### Effective hole mass and effective electron mass in a set of crystals that contain arsenic

This table holds calculated effective hole mass and effective electron mass for 10 crystals that contain arsenic. The method was r2SCAN+rVV10, run in VASP. The structures were relaxed beforehand with PBE. The mean atomic mass is not a calculated result. It follows directly from the formula.

| crystal | structure | hole mass (mₑ) | mean atomic mass (u) | electron mass (mₑ) |
|---|---|---|---|---|
| Al5As3P2 | R3m | 0.308 | 42.16 | 0.32 |
| Al3GaB2AsP5 | Cm | 0.331 | 33.51 | 0.31 |
| Al3GaB2As5P | Cm | 0.257 | 48.16 | 0.29 |
| Al3GaB2As4P2 | Cm | 0.279 | 44.49 | 0.29 |
| Al3GaB2As6 | Cm | 0.237 | 51.82 | 0.24 |
| Al6Sb3AsP2 | Cm | 0.234 | 55.34 | 0.16 |
| Al6Sb3As2P | Cm | 0.225 | 59.00 | 0.14 |
| Al4Ga3As7 | R3m | 0.194 | 60.11 | 0.08 |
| In8As3P5 | Pm | 0.108 | 81.14 | 0.04 |
| AlGa3InAs5 | R3m | 0.111 | 72.56 | 0.04 |

- Crystals with a larger effective electron mass tend to have a larger effective hole mass as well. The rule is not strict.
- Al5As3P2 and Al3GaB2AsP5 break the pattern. With 0.32 mₑ against 0.31 mₑ, Al5As3P2 has the larger effective electron mass. Its effective hole mass of 0.308 mₑ is smaller than the 0.331 mₑ of Al3GaB2AsP5.
- Take the averages. The 4 crystals that contain boron come to 0.28 mₑ in effective electron mass, and the rest to 0.13 mₑ.

Not all of these crystals are known to be makeable. Some exist only on paper, and these calculations do not settle the matter.